This section looks at 11 films with (100) faces. For each of them, the work function, surface energy and mean nearest-neighbour distance were calculated with PBE, using VASP.

| crystal | crystal structure | film | work function (eV) | surface energy (J/m²) | mean nearest-neighbour distance (Å) |
|---|---|---|---|---|---|
| InBi(100) | P4/nmm | 5.0 Å | 3.998 | 0.3 | 3.2366 |
| CoAuAs2S2(100) | P2_1 | 11.8 Å | 4.870 | 0.4 | 2.3412 |
| GaBP2(100) | P-4m2 | 8.8 Å | 4.768 | 0.9 | 2.1126 |
| LaSi(100) | Cmcm | 4.6 Å | 2.902 | 1.1 | 2.6640 |
| CoCu(100) | C2/m | 16.5 Å | 4.822 | 1.5 | 2.4420 |
| HfTiSi2(100) | Pmn2_1 | 5.6 Å | 3.939 | 1.9 | 2.4951 |
| AlCoCu(100) | I4mm | 7.2 Å | 4.321 | 2.1 | 2.4443 |
| TaNi3(100) | Pmmn | 6.4 Å | 4.740 | 2.2 | 2.5078 |
| WP(100) | Pnma | 11.5 Å | 4.918 | 2.2 | 2.4608 |
| WMoSi4(100) | C2/m | 7.8 Å | 4.502 | 2.4 | 2.5483 |
| Nb2Mo3(100) | C2/m | 13.1 Å | 3.981 | 2.9 | 2.6516 |

Of the crystals in the table, WP(100) has the largest work function, at 4.918 eV, and LaSi(100) has the smallest work function, at 2.902 eV. As a rough trend, the mean nearest-neighbour distance is smaller for crystals whose work function is larger.

WP(100) departs from this tendency: its work function is larger than that of GaBP2(100) (4.918 eV against 4.768 eV), yet its mean nearest-neighbour distance is larger (2.4608 Å against 2.1126 Å). InBi(100) and HfTiSi2(100) have nearly the same work function (3.998 eV and 3.939 eV), but their mean nearest-neighbour distance is clearly different, 3.2366 Å for InBi(100) and 2.4951 Å for HfTiSi2(100). The mean work function is 3.781 eV for the 3 crystals that contain silicon and 4.552 eV for the others.